Crystals of four elements: minimum direct gaps

The table holds calculated minimum direct gaps. It covers 9 crystals of four elements. The method is BLYP, and the program is Quantum ESPRESSO. Geometries were taken from a PBEsol relaxation done beforehand. The column of mean atomic mass comes from the chemical formula alone.

```
crystal     structure  mean atomic mass (u)  minimum direct gap (eV)
Li2NbCo3O8       R-3m                  29.4                     1.04
MgGa2GeN4         I-4                  36.6                     2.12
Li2TaNbO6          R3                  38.4                     3.61
Rb2LiRhCl6      P-3m1                  49.3                     1.77
KLiTa2O6          R32                  50.4                     2.69
Zn4TeSeS2        P3m1                  66.5                     0.28
NaInICl        P4/mmm                  75.0                     1.08
LiZnPTe4          I-4                  87.7                     1.09
Pb4TeSeS2        P3m1                 137.4                     1.13
```

The minimum direct gap ranges from 0.28 eV for Zn4TeSeS2 to 3.61 eV for Li2TaNbO6. Knowing the mean atomic mass of a crystal here says little about its minimum direct gap.